This table collects calculated gap between filled and empty levels and maximum atomic spin moment for 8 point defects in crystals that contain aluminium. The method throughout is r2SCAN, and the program is the unnamed code. All structures were first relaxed with PBE. Only then were the listed properties calculated, with a different method.

| crystal | crystal structure | defect | gap between filled and empty levels (eV) | max. spin moment of an atom (μB) |
|---|---|---|---|---|
| Al2P3H3O9 | P6_3/m | Cl-doped, cell of 34 atoms | 1.81 | 0.1 |
| Al2S3 | Cc | N-doped, cell of 30 atoms | 1.01 | 0.6 |
| Al2O3 | C2/m | 8.33% Ge | 0.55 | 0.2 |
| AlGa2As3 | Imm2 | Fe-doped, cell of 30 atoms | 0.53 | 3.5 |
| Al5As3P2 | R3m | Al vacancy (site 3 of 5), cell of 69 atoms | 0.22 | 0.3 |
| Al2Ru | Fddd | Co-doped, cell of 24 atoms | 0.03 | 0.9 |
| GaAlN2 | P3m1 | 25% Mn, +2% biaxial strain in the (0001) plane | 0.00 | 3.3 |
| AlGaCu2O4 | P-3m1 | Zn-doped, cell of 32 atoms | 0.00 | 0.1 |

For these crystals the gap between filled and empty levels and the maximum atomic spin moment appear unrelated, at least in any way that is clear from the table. A mean gap between filled and empty levels of 0.18 eV is found for the 3 crystals that contain gallium, against 0.72 eV for all other crystals in the table.